**Overview of mean nearest-neighbour distance, density of states near the Fermi level and density in crystals that contain tin**

Calculated with PBEsol in VASP 6.6.1, the mean nearest-neighbour distance, density of states near the Fermi level and density of 8 crystals that contain tin are collected in the table below.

| crystal | mean nearest-neighbour distance (Å) | DOS within 0.2 eV of the Fermi level (states/eV per atom) | density (g/cm³) |
|---|---|---|---|
| SnH4 (Cmcm) | 1.1108 | 0.1 | 3.97 |
| Si3Sn2C (P3m1) | 2.2558 | 0.3 | 4.42 |
| CaSnBN (P4/nmm) | 1.9359 | 0.2 | 4.43 |
| GeSn7 (Cm) | 2.7425 | 0.1 | 5.65 |
| K2WSnO6 (P4/mmm) | 2.1098 | 0.1 | 6.16 |
| Ge2SnPb (P-4m2) | 2.6784 | 0.1 | 6.51 |
| In2SnTe4 (I-4m2) | 2.9466 | 0.4 | 6.54 |
| SnSe (CsCl type) | 3.1187 | 0.5 | 7.03 |

Of all entries, SnSe has the largest mean nearest-neighbour distance, at 3.1187 Å, and SnH4 the smallest, at 1.1108 Å. The table shows a tendency for a larger mean nearest-neighbour distance to go along with a higher density. Compared with CaSnBN, Si3Sn2C has the larger mean nearest-neighbour distance (2.2558 Å against 1.9359 Å), yet its density, at 4.42 g/cm³ against 4.43 g/cm³, is lower.